For 8 crystals with the rock-salt structure, the band gaps were calculated with r2SCAN+rVV10 using VASP, and the results are given below. Before these calculations, the structures had been relaxed with rev-vdW-DF2. The mean atomic mass required no calculation. It was determined from the formula of each crystal.

| crystal | band gap (eV) | mean atomic mass (u) |
|---|---|---|
| SnSe | 0.000 | 99 |
| SiC | 0.000 | 20 |
| BN | 1.227 | 12 |
| PbSe | 0.621 | 143 |
| FeSe | 0.000 | 67 |
| AsS | 0.000 | 53 |
| GeTe | 0.202 | 100 |
| MgO | 5.490 | 20 |

Comparing band gap with mean atomic mass for these crystals gave no clear tendency in either direction.